**Bulk modulus, mean nearest-neighbour distance and minimum direct gap for crystals that contain magnesium**

Below are bulk modulus, mean nearest-neighbour distance and minimum direct gap for 11 crystals that contain magnesium. The values were computed with WC, using SIESTA. Unlike the other values, the mean atomic mass is not computed. It is derived from the formula.

| crystal | structure | bulk modulus (GPa) | mean nearest-neighbour distance (Å) | minimum direct gap (eV) | mean atomic mass (u) |
|---|---|---|---|---|---|
| CaMg2N2 | P-3m1 | 100 | 2.22 | 2.0 | 23.3 |
| MgSnAs2 | I-42d | 51 | 2.63 | 0.4 | 73.2 |
| MgZnO2 | P3m1 | 131 | 1.98 | 1.8 | 30.4 |
| MgO | zinc blende | 112 | 1.99 | 3.3 | 20.2 |
| Mg3ZnO4 | Cmmm | 161 | 2.11 | 3.4 | 25.3 |
| MgZnO2 | Pmc2_1 | 137 | 1.97 | 2.0 | 30.4 |
| MgZnSe2 | Pmn2_1 | 55 | 2.49 | 1.9 | 61.9 |
| Mg3SO2 | P-3m1 | 116 | 2.26 | 0.2 | 22.8 |
| MgZnO2 | R-3m | 167 | 2.12 | 3.0 | 30.4 |
| Mg2TeSe | R3m | 41 | 2.65 | 1.7 | 63.8 |
| MgO | rock salt | 145 | 2.12 | 4.4 | 20.2 |

The table shows a tendency toward a lower bulk modulus in crystals with a larger mean nearest-neighbour distance. One exception: MgZnO2 (R-3m), with mean nearest-neighbour distance 2.12 Å, has a bulk modulus of 167 GPa, while MgZnO2 (P3m1), with mean nearest-neighbour distance 1.98 Å, has 131 GPa. So MgZnO2 (R-3m) has the larger mean nearest-neighbour distance but its bulk modulus is higher. Mean bulk modulus: 138 GPa for the 7 crystals that contain oxygen, 62 GPa for the rest.